The table below lists 16 crystals of space group Pm that contain nitrogen together with their volume per atom, band gap and density, all of which were calculated with PBEsol in GPAW.

| crystal | volume per atom (Å³) | band gap (eV) | density (g/cm³) |
|---|---|---|---|
| Na2PNO6 | 13.9 | 3.082 | 2.235 |
| Cs2PNO6 | 22.4 | 3.038 | 3.021 |
| Rb2PNO6 | 19.3 | 3.011 | 2.679 |
| K2PNO6 | 17.2 | 3.000 | 2.121 |
| HfSi2N4 | 12.3 | 2.305 | 5.609 |
| TiSi5N8 | 11.1 | 2.134 | 3.218 |
| ScAlGaInN4 | 12.8 | 1.977 | 5.054 |
| Ta3Al3N8 | 13.3 | 1.960 | 6.584 |
| HfGe5N8 | 13.2 | 1.586 | 5.865 |
| V3Al3N8 | 12.1 | 0.748 | 3.396 |
| GeSn5N8 | 15.6 | 0.297 | 5.929 |
| ZrHf4TiN4 | 13.3 | 0.000 | 11.314 |
| Ta2NbPN2 | 13.1 | 0.000 | 10.837 |
| Hf2TaCN2 | 11.3 | 0.000 | 14.118 |
| ZrHf2CN2 | 11.8 | 0.000 | 11.405 |
| RbYCdN2 | 23.8 | 0.000 | 4.384 |

If we order the crystals by band gap, we see that those with a larger band gap mostly have a lower density, though not in every case. A counterexample is provided by Ta3Al3N8, whose band gap of 1.960 eV is larger than the 0.000 eV of RbYCdN2, while its density (6.584 g/cm³) is nevertheless higher than the 4.384 g/cm³ of RbYCdN2. The 4 crystals that contain oxygen have a mean band gap of 3.033 eV, compared with 0.917 eV for the remaining ones.